Table of crystals of space group I-42d with computed longitudinal speed of sound and elastic constant C33

For 13 crystals of space group I-42d, we calculated longitudinal speed of sound and elastic constant C33 with PET-MAD-S 1.6 as implemented in UPET, and the results are collected below.

| crystal | longitudinal speed of sound (km/s) | C33 (GPa) |
|---|---|---|
| Zr2SiN4 | 7.643 | 327.84 |
| SiSnC2 | 8.034 | 280.32 |
| CdPbAs2 | 3.407 | 66.15 |
| SiPbC2 | 6.133 | 233.50 |
| Ga2GeTe | 4.191 | 82.86 |
| CdGeAs2 | 4.284 | 78.90 |
| CdSnAs2 | 3.859 | 70.28 |
| CuAsN2 | 6.496 | 242.58 |
| CdSiAs2 | 4.660 | 83.22 |
| CuSiP2 | 5.951 | 123.15 |
| AgGaS2 | 4.360 | 69.92 |
| AgInTe2 | 3.068 | 47.53 |
| AgPN2 | 6.798 | 248.23 |

On the whole, the longitudinal speed of sound follows the elastic constant C33: a crystal with a higher elastic constant C33 usually has a higher longitudinal speed of sound. The tendency does not hold for Ga2GeTe compared with AgGaS2. Although the elastic constant C33 of Ga2GeTe is higher, at 82.86 GPa against 69.92 GPa, its longitudinal speed of sound of 4.191 km/s is lower than the 4.360 km/s of AgGaS2. Look at CdSiAs2 4.660 km/s, CdGeAs2 4.284 km/s, CdSnAs2 3.859 km/s, CdPbAs2 3.407 km/s: a single element moves down its group, and the longitudinal speed of sound goes down every time. Averaged over the 3 crystals that contain nitrogen, the longitudinal speed of sound is 6.979 km/s, compared with 4.795 km/s for the rest. For the longitudinal speed of sound, the extremes are SiSnC2 (8.034 km/s) and AgInTe2 (3.068 km/s).